# The minimum direct gap and volume per atom of crystals of space group Pmn2_1 from calculation

Calculated values of minimum direct gap and volume per atom for 8 crystals of space group Pmn2_1 are collected in the table. All calculations used PBEsol and were run in VASP. The calculations leave open whether each of these crystals can be made, and several exist only as theoretical structures.

| crystal | minimum direct gap (eV) | volume per atom (Å³) |
|---|---|---|
| GaInN2 | 0.418 | 13.29 |
| NbAlO4 | 2.518 | 13.10 |
| Si3Ge | 0.523 | 20.64 |
| Al3InN4 | 2.041 | 11.57 |
| GaBAsN | 0.613 | 12.56 |
| ZnAg2SnS4 | 0.275 | 22.24 |
| In2SbCl | 0.483 | 28.74 |
| ZnAu2SiS4 | 1.435 | 20.11 |

- The minimum direct gap ranges from 0.275 eV for ZnAg2SnS4 to 2.518 eV for NbAlO4.
- Crystals with a larger minimum direct gap tend to have a smaller volume per atom.
- The trend does not hold for Si3Ge relative to GaInN2. The minimum direct gap is larger for Si3Ge (0.523 eV) than for GaInN2 (0.418 eV), while the volume per atom is larger for Si3Ge (20.64 Å³) than for GaInN2 (13.29 Å³).